Zinc vacancies in crystals that contain oxygen: calculated maximum atomic spin moment and maximum gap near the Fermi level

Calculations with PBE in SIESTA provided the maximum atomic spin moment and maximum gap near the Fermi level of the 10 zinc vacancies in crystals that contain oxygen listed here. The crystal structures were relaxed beforehand with PBEsol.

| crystal | crystal structure | defect | max. spin moment of an atom (μB) | max. gap near the Fermi level (eV) |
|---|---|---|---|---|
| Mg3Zn2O5 | R-3m | Zn vacancy, cell of 39 atoms | 0.21 | 3.068 |
| ZnSnO3 | R32 | Zn vacancy, cell of 39 atoms | 0.26 | 1.268 |
| MgZn3O4 | Pm | Zn vacancy (site 2 of 3), cell of 31 atoms | 0.29 | 1.708 |
| MgZnO2 | P3m1 | Zn vacancy, +2% biaxial strain in the (0001) plane, cell of 35 atoms | 0.29 | 2.082 |
| LiNbZnO4 | P4_122 | Zn vacancy, cell of 27 atoms | 0.29 | 3.372 |
| MgZn4O5 | I-4 | Zn vacancy, cell of 29 atoms | 0.30 | 1.599 |
| ZnIn2O4 | spinel | Zn vacancy, cell of 27 atoms | 0.39 | 1.462 |
| Zn3BeO4 | I-42m | Zn vacancy (site 1 of 2), cell of 31 atoms | 0.45 | 1.394 |
| ScZnGaO4 | R3m | Zn vacancy, cell of 27 atoms | 0.47 | 2.613 |
| Sc3Zn2InO8 | Cm | Zn vacancy (site 1 of 2), cell of 27 atoms | 0.57 | 2.514 |

The largest maximum atomic spin moment belongs to the Zn vacancy in Sc3Zn2InO8 (0.57 μB). The smallest belongs to the Zn vacancy in Mg3Zn2O5 (0.21 μB). In this table, the maximum gap near the Fermi level and the maximum atomic spin moment show no clear relation. A mean maximum atomic spin moment of 0.27 μB is found for the 4 crystals that contain magnesium, against 0.40 μB for the remaining ones.